Computed maximum zone-centre phonon frequency without LO shift and formation energy across crystals of space group P4/mmm

The table lists the maximum zone-centre phonon frequency without LO shift and formation energy of 15 crystals of space group P4/mmm, calculated with PET-MAD-S 1.6 in UPET 0.3.1.

| crystal | max. phonon at Γ, no LO shift (cm⁻¹) | formation energy (eV/atom) |
|---|---|---|
| Cs2IBr | 82 | -2.016 |
| CsRbPb2I6 | 123 | -1.282 |
| Na2SnPbI6 | 129 | -0.888 |
| CsHg4As3 | 135 | -0.020 |
| InAu2Pd | 155 | -0.303 |
| CdPbS2 | 166 | -0.304 |
| LiLa2MgAg4 | 223 | -0.218 |
| K2SnPbCl6 | 252 | -1.593 |
| ScP2S4Cl | 327 | -0.564 |
| TaNbP2 | 334 | -0.549 |
| NbMoN2 | 367 | -0.630 |
| SrCaF4 | 371 | -4.257 |
| NbAl6W | 375 | -0.342 |
| YGaN2 | 559 | -0.861 |
| Sc2BN3 | 857 | -0.867 |

At -0.020 eV/atom, the formation energy of CsHg4As3 is the highest in the set. That of SrCaF4, -4.257 eV/atom, is the lowest. Within this set, the maximum zone-centre phonon frequency without LO shift does not follow the formation energy in any clear way.

Some of these crystals exist only on paper, and calculations of this type do not tell whether all of them can be made.